The effective hole mass and effective electron mass of crystals that contain sulfur, calculated

The table gives effective hole mass and effective electron mass for 14 crystals that contain sulfur, calculated with PBE+rVV10L in VASP 6.6.1. Relaxation of the structures was done first, with PBE+D3(BJ). Some of these crystals exist only on paper. Calculations of this sort do not show whether they can all be made.

```
crystal	structure	hole mass (mₑ)	electron mass (mₑ)
GaTlS2	P-6m2	0.231	0.082
In4Se3S	P3m1	0.159	0.088
AlGa3In4Se4S4	Pm	0.259	0.134
Se5S	C2	0.290	0.143
AlGaIn2Se2S2	Pm	0.290	0.149
GaInS2	P-6m2	0.344	0.159
Al3GaIn4Se4S4	Pm	0.318	0.166
As2S3	C2/m	0.401	0.317
HfPtS4	P2/m	0.576	0.456
Al4Se3S	P3m1	0.451	0.477
WSeS	R3m	0.704	0.510
Al2AsPSe4S4	P2	0.876	0.661
AlAsSe2S2	P-4	0.622	0.693
Al2AsPSe4S4	P-4	0.888	1.033
```

Of the crystals listed, Al2AsPSe4S4 (P-4) has the largest effective hole mass (0.888 mₑ). The smallest belongs to In4Se3S (0.159 mₑ). The effective hole mass and the effective electron mass broadly rise together in this table. One exception: GaTlS2 has a larger effective hole mass than In4Se3S, 0.231 mₑ against 0.159 mₑ, but a smaller effective electron mass, 0.082 mₑ against 0.088 mₑ. The 4 crystals that contain arsenic have a mean effective hole mass of 0.697 mₑ. The others average 0.362 mₑ.